This entry recorded the Fermi velocity and c-axis product of resistivity and mean free path of 10 crystals that contain iridium. All values were calculated at the r2SCAN level with the unnamed code.

| crystal | mean Fermi velocity (×10⁵ m/s) | c-axis product of resistivity and mean free path (×10⁻¹⁶ Ω m²) |
|---|---|---|
| RhIr (R-3m) | 6.306 | 3.848 |
| IrRu (P-3m1) | 5.574 | 5.786 |
| AgIr2W (P4/mmm) | 5.530 | 9.577 |
| Cu2AgIr (P4/mmm) | 5.346 | 7.779 |
| NbIrRu2 (P4/mmm) | 4.898 | 5.540 |
| AgRhIr2 (P3m1) | 4.672 | 8.377 |
| NiIr (R-3m) | 4.007 | 3.917 |
| Cu2Ir (I4/mmm) | 3.939 | 18.167 |
| AgIr (WC type) | 3.467 | 43.594 |
| TiIrRuW (P4mm) | 3.028 | 28.986 |

- The table showed a tendency for crystals of higher Fermi velocity to have a smaller c-axis product of resistivity and mean free path.
- The tendency did not hold for AgIr2W and NiIr. With a higher Fermi velocity (5.530 ×10⁵ m/s against 4.007 ×10⁵ m/s), AgIr2W nevertheless had the larger c-axis product of resistivity and mean free path of the two (9.577 ×10⁻¹⁶ Ω m² against 3.917 ×10⁻¹⁶ Ω m²).
- The c-axis product of resistivity and mean free path ranged from 3.848 ×10⁻¹⁶ Ω m² for RhIr to 43.594 ×10⁻¹⁶ Ω m² for AgIr.